# Debye temperature, lattice parameter a, density and Young's modulus: results for crystals of space group R3 that contain selenium

For 8 crystals of space group R3 that contain selenium, Debye temperature, lattice parameter a, density and Young's modulus were calculated with MACE-MPA-0 using MACE 0.3.16. The results are listed below.

```json
[
  {"crystal": "Pd4Te7Se", "elastic Debye temperature (K)": 193.2, "a (Å)": 9.38, "density (g/cm³)": 7.905, "Young's modulus (GPa)": 59},
  {"crystal": "PdPt3Te5Se3", "elastic Debye temperature (K)": 193.4, "a (Å)": 9.32, "density (g/cm³)": 9.387, "Young's modulus (GPa)": 69},
  {"crystal": "PdPt3Te3Se5", "elastic Debye temperature (K)": 207.8, "a (Å)": 9.00, "density (g/cm³)": 9.324, "Young's modulus (GPa)": 75},
  {"crystal": "Pd4SeS7", "elastic Debye temperature (K)": 219.3, "a (Å)": 8.46, "density (g/cm³)": 5.665, "Young's modulus (GPa)": 45},
  {"crystal": "Pd4Se5S3", "elastic Debye temperature (K)": 230.2, "a (Å)": 8.69, "density (g/cm³)": 6.543, "Young's modulus (GPa)": 60},
  {"crystal": "Sc2AlInSe6", "elastic Debye temperature (K)": 251.0, "a (Å)": 6.74, "density (g/cm³)": 4.877, "Young's modulus (GPa)": 61},
  {"crystal": "VCr2AlSe6", "elastic Debye temperature (K)": 315.3, "a (Å)": 6.36, "density (g/cm³)": 5.283, "Young's modulus (GPa)": 89},
  {"crystal": "RhIr3Sb4Se4", "elastic Debye temperature (K)": 329.2, "a (Å)": 8.84, "density (g/cm³)": 10.066, "Young's modulus (GPa)": 188}
]
```

In most pairs of crystals, the one with the higher Debye temperature has the smaller lattice parameter a. RhIr3Sb4Se4 and Pd4SeS7 run against this tendency. RhIr3Sb4Se4 has the higher Debye temperature, 329.2 K against 219.3 K, yet its lattice parameter a is larger: 8.84 Å against 8.46 Å. Of all entries, RhIr3Sb4Se4 shows the highest Debye temperature and Pd4Te7Se the lowest: 329.2 K against 193.2 K. The 5 entries that contain palladium have an average Debye temperature of 208.8 K, compared with 298.5 K for all other entries.